### Table of outward shift of the neighbours, maximum shift of a host atom, maximum gap near the Fermi level and defect formation energy for point defects in crystals that contain germanium

The table lists 9 point defects in crystals that contain germanium. For each, it gives the outward shift of the neighbours, maximum shift of a host atom, maximum gap near the Fermi level and defect formation energy. The values were calculated with r2SCAN+D3(BJ)-ATM in the unnamed code.

| crystal | crystal structure | defect | mean outward shift of neighbours (Å) | max. shift of a host atom (Å) | max. gap near the Fermi level (eV) | defect formation energy (eV) |
|---|---|---|---|---|---|---|
| CuIrGeS4 | Imma | Cu vacancy, cell of 27 atoms | −0.007 | 0.08 | 0.9 | 1.274 |
| SiGe9 | I-4 | Ge-on-Si antisite, cell of 40 atoms | 0.040 | 0.04 | 0.6 | −0.027 |
| Sr3GeO5 | P-43m | Ge vacancy, cell of 35 atoms | 0.321 | 0.32 | 1.3 | 10.370 |
| SiGe4SnN8 | I-4 | Si-on-Ge antisite, cell of 28 atoms | −0.093 | 0.11 | 2.3 | −2.442 |
| ScInSiGeO7 | P1 | O vacancy (site 6 of 7), cell of 32 atoms | −0.109 | 0.60 | 2.7 | 5.916 |
| GeO2 | P3_221 | O vacancy, cell of 26 atoms | −0.264 | 0.34 | 4.2 | 3.415 |
| SiGeSn2O8 | P2 | Ge-on-Si antisite, cell of 48 atoms | 0.077 | 0.09 | 3.0 | 3.022 |
| CuGeF6 | P-1 | Cu vacancy, cell of 31 atoms | 0.060 | 0.28 | 4.0 | 5.332 |
| Si2GeN4 | Imma | Si vacancy (4-fold site), cell of 27 atoms | 0.302 | 0.42 | 1.6 | 10.269 |

The maximum shift of a host atom was largest for the O vacancy in ScInSiGeO7 (0.60 Å) and smallest for the Ge-on-Si antisite in SiGe9 (0.04 Å). Maximum shift of a host atom and defect formation energy tended to rise together. A larger maximum shift of a host atom usually came with a higher defect formation energy. The tendency failed for the Si-on-Ge antisite in SiGe4SnN8 and the Cu vacancy in CuIrGeS4. The Si-on-Ge antisite in SiGe4SnN8 had a larger maximum shift of a host atom (0.11 Å against 0.08 Å). But its defect formation energy of −2.442 eV was lower than the 1.274 eV of the Cu vacancy in CuIrGeS4. The O vacancy in ScInSiGeO7 and the Ge vacancy in Sr3GeO5 also broke the trend. The maximum shift of a host atom of the O vacancy in ScInSiGeO7 was 0.60 Å, and that of the Ge vacancy in Sr3GeO5 was 0.32 Å. So the O vacancy in ScInSiGeO7 had the larger maximum shift of a host atom. Even so, its defect formation energy of 5.916 eV was lower than the 10.370 eV of the Ge vacancy in Sr3GeO5.

The defects were neutral. Their energies were taken for atoms exchanged with the pure elements.